Computed formation energy, lattice parameter c and mean nearest-neighbour distance for crystals of space group P-42m that contain oxygen

We ran PBE calculations in GPAW 26.7.0 for 12 crystals of space group P-42m that contain oxygen. The table shows the resulting formation energy, lattice parameter c and mean nearest-neighbour distance.

```
crystal    formation energy (eV/atom)   c (Å)  mean nearest-neighbour distance (Å)
Ca2ZnCdO4                     −1.9696  4.7512                                2.113
CaZnCd2O4                     −1.5343  5.0415                                2.099
ZrHf3O8                       −3.4152  5.2357                                2.076
Zr3HfO8                       −3.4178  5.2555                                2.071
MgZn2SnO4                     −1.5154  4.7467                                2.057
CaMgZn2O4                     −2.0120  4.6175                                2.037
MgZn2GeO4                     −1.5018  4.6935                                2.031
MgZn2CdO4                     −1.5868  4.7126                                2.027
ZrHf2TiO8                     −3.3138  5.0774                                2.004
MgZn2CuO4                     −1.3988  4.5556                                1.987
Zr2HfGeO8                     −2.9909  5.1015                                1.978
ZrTi3O8                       −3.0191  5.2557                                1.913
```

Of all crystals here, ZrTi3O8 has the largest lattice parameter c (5.2557 Å) and MgZn2CuO4 the smallest lattice parameter c (4.5556 Å). A larger lattice parameter c tends to go with a lower formation energy. CaZnCd2O4 and CaMgZn2O4 break the trend. With 5.0415 Å, the lattice parameter c of CaZnCd2O4 is larger than the 4.6175 Å of CaMgZn2O4. The formation energy of CaZnCd2O4 is higher, though: −1.5343 eV/atom against −2.0120 eV/atom.